Here are the calculated maximum shift of a host atom and maximum gap near the Fermi level of 8 point defects in crystals that contain aluminium. Method: r2SCAN, run in VASP 6.6.1.

```
crystal      crystal structure                                                      defect  max. shift of a host atom (Å)  max. gap near the Fermi level (eV)
InAlN2                    P3m1                  In vacancy (site 1 of 3), cell of 35 atoms                          0.160                               0.262
AlIn4As3P2                 R3m  Al-on-P antisite (next to 1 Al and 3 In), cell of 30 atoms                          0.148                               0.273
Al3Ga2In3N8               P3m1           Al-on-Ga antisite (site 2 of 2), cell of 48 atoms                          0.061                               0.762
Al3GaAs2P2                  Pm                 As vacancy (next to 4 Al), cell of 31 atoms                          0.456                               0.529
Al3Ga5N8                  P3m1           Al-on-Ga antisite (site 5 of 5), cell of 48 atoms                          0.061                               2.947
GaAlSb2                     Pm                  Ga vacancy (site 2 of 3), cell of 23 atoms                          0.246                               0.615
AlP                zinc blende                           Li interstitial, cell of 55 atoms                          0.065                               1.883
ScAl2N3                   Immm                         Sc-on-Al antisite, cell of 30 atoms                          0.098                               1.551
```

The maximum gap near the Fermi level and the maximum shift of a host atom mostly run against each other: a larger maximum gap near the Fermi level usually means a smaller maximum shift of a host atom. Compare the As vacancy in Al3GaAs2P2 and the In vacancy in InAlN2. The As vacancy in Al3GaAs2P2 has a larger maximum gap near the Fermi level (0.529 eV, against 0.262 eV for the In vacancy in InAlN2), but a larger maximum shift of a host atom (0.456 Å, against 0.160 Å).

The same holds for the Ga vacancy in GaAlSb2 and the Al-on-P antisite in AlIn4As3P2. The Ga vacancy in GaAlSb2 has a larger maximum gap near the Fermi level than the Al-on-P antisite in AlIn4As3P2 (0.615 eV and 0.273 eV). Its maximum shift of a host atom, however, is larger (0.246 Å and 0.148 Å). In maximum gap near the Fermi level, the In vacancy in InAlN2 sits at the bottom with 0.262 eV. The Al-on-Ga antisite in Al3Ga5N8 sits at the top with 2.947 eV. Of the crystals, 3 contain indium. Their mean maximum gap near the Fermi level is 0.432 eV, against 1.505 eV for the others.